### Calculated change in volume per atom and distance to the site's neighbours of point defects in crystals that contain cadmium

Calculated values of change in volume per atom and distance to the site's neighbours are given for 12 point defects in crystals that contain cadmium. All calculations were carried out in VASP 6.6.1 at the PBE level.

| crystal | crystal structure | defect | change in volume (%) | mean distance to neighbours (Å) |
|---|---|---|---|---|
| Li4In2CdPd | R3m | Au-doped, cell of 32 atoms | −1.35 | 3.0175 |
| Zn5CdS6 | P3m1 | Cu-doped, cell of 36 atoms | −0.70 | 2.3265 |
| ZnCd5Se5S | Cm | 10% Au | −1.04 | 2.6053 |
| CdHgTeSe | R3m | Au-doped, cell of 28 atoms | −1.29 | 2.6888 |
| ZnCd3O4 | P-43m | Ga-doped, cell of 32 atoms | −0.01 | 1.9036 |
| ZrCd2 | cubic Laves | Au-doped, cell of 24 atoms | −0.67 | 2.8186 |
| MgZn2CdO4 | P3m1 | 12.5% N | −0.58 | 2.0702 |
| CdHgTeS | Pmm2 | I-doped, cell of 32 atoms | 1.64 | 3.1607 |
| MgCdO2 | P3m1 | Sb-doped, cell of 36 atoms | 2.43 | 2.1537 |
| HgCdTe2 | P-4m2 | Al-doped, cell of 32 atoms | −0.41 | 2.6915 |
| Be2Cd3S5 | R3m | Br-doped, cell of 30 atoms | 2.09 | 2.8288 |
| CdPbTeSe | R3m | 14.3% Au, −0.5% biaxial strain in the (0001) plane | −0.01 | 2.9299 |

The smallest distance to the site's neighbours was calculated for Ga-doped ZnCd3O4, 1.9036 Å, whereas I-doped CdHgTeS reaches the largest distance to the site's neighbours in the set, 3.1607 Å. For the crystals listed here, the change in volume per atom and the distance to the site's neighbours appear to be unrelated.